## Crystals that contain aluminium: density and volume per atom

For 12 crystals that contain aluminium, the density and volume per atom given below were obtained from PBE calculations carried out in VASP. Unlike the other columns, the mean atomic mass is determined by the formula alone and was not calculated.

| crystal | density (g/cm³) | volume per atom (Å³) | mean atomic mass (u) |
|---|---|---|---|
| AlO2 (P-6m2) | 3.31 | 9.87 | 19.7 |
| AlNi (P4/mmm) | 5.87 | 12.11 | 42.8 |
| Al3C (I4/mmm) | 2.86 | 13.48 | 23.2 |
| Al4C (P1) | 2.76 | 14.43 | 24.0 |
| Al3As (I4/mmm) | 3.71 | 17.45 | 39.0 |
| Al3Ru (Im-3m) | 4.28 | 17.67 | 45.5 |
| AlAu2 (fluorite) | 12.28 | 18.98 | 140.3 |
| Ti4Al (Im-3m) | 3.56 | 20.41 | 43.7 |
| Al3BAs4 (Pmm2) | 3.87 | 20.99 | 48.9 |
| AlTl3 (P6_3/mmc) | 9.33 | 28.47 | 160.0 |
| KAl3Pb2 (P6/mmm) | 5.05 | 29.31 | 89.1 |
| SrAl2Te3 (P6/mmm) | 4.70 | 30.87 | 87.4 |

SrAl2Te3 and AlO2 mark the two ends of the volume per atom range, at 30.87 Å³ and 9.87 Å³ respectively. A higher mean atomic mass is, for most entries, accompanied by a larger volume per atom. Compared with Al4C, AlNi combines a higher mean atomic mass (42.8 u versus 24.0 u) with a smaller volume per atom (12.11 Å³ versus 14.43 Å³), contrary to the tendency stated above. The densities given here are likely slightly too low, because PBE usually gives volumes slightly larger than measured.